### Computed values for crystals of space group R3m: mean nearest-neighbour distance and minimum direct gap

The table below lists the calculated mean nearest-neighbour distance and minimum direct gap of 12 crystals of space group R3m, obtained with r2SCAN+rVV10 in VASP. It is worth keeping in mind that such calculations say nothing about whether every one of these crystals can be made. Some are known only on paper.

| crystal | mean nearest-neighbour distance (Å) | minimum direct gap (eV) |
|---|---|---|
| MgTe | 2.788 | 3.126 |
| ScBN2 | 1.702 | 2.972 |
| CaZnO2 | 2.028 | 1.993 |
| MgCdTe2 | 2.796 | 1.835 |
| NbBiC2 | 2.133 | 1.353 |
| WTe2 | 2.721 | 1.168 |
| BP | 1.847 | 1.048 |
| Al2SbP | 2.447 | 0.828 |
| SbAsTe2Se | 2.890 | 0.540 |
| Sb2TeSe2 | 2.910 | 0.524 |
| SnPb4TeS4 | 2.974 | 0.450 |
| BiSbTe2Se | 3.019 | 0.339 |

Looking down the table, the crystals with a larger minimum direct gap mostly show a smaller mean nearest-neighbour distance. Still, there are departures from the trend, such as MgTe and BP. Here MgTe has the larger minimum direct gap, at 3.126 eV against 1.048 eV, while its mean nearest-neighbour distance is larger, at 2.788 Å against 1.847 Å. Of all entries, BiSbTe2Se shows the largest mean nearest-neighbour distance, 3.019 Å, and ScBN2 the smallest, 1.702 Å.